Calculated transverse speed of sound and Poisson's ratio of crystals of four elements

Calculated transverse speed of sound and Poisson's ratio for 7 crystals of four elements. Method: PET-MAD-S 1.6. Code: UPET 0.3.1.

```
crystal     structure  transverse speed of sound (km/s)  Poisson's ratio
Sr2VAlO6       P4/mmm                               4.8             0.22
Nb6SiC2N3        Amm2                               4.1             0.28
ZrHf2TiN4       I-4m2                               3.6             0.25
AlGa3Sb2P2       Amm2                               2.8             0.25
Ga4SbAs4N         R3m                               2.4             0.30
NbPtIrRu         P4mm                               2.3             0.34
Li4Ag2BiSb     P4/nmm                               1.6             0.31
```

Sr2VAlO6 has the highest transverse speed of sound in the table, 4.8 km/s. Li4Ag2BiSb has the lowest, 1.6 km/s. Where the Poisson's ratio is higher, the transverse speed of sound is mostly lower. One case that does not fit: Nb6SiC2N3 against AlGa3Sb2P2. The Poisson's ratio of Nb6SiC2N3 is higher (0.28 against 0.25). Its transverse speed of sound is higher (4.1 km/s against 2.8 km/s). The calculations say nothing about whether each crystal can be made. Some of them exist only on paper.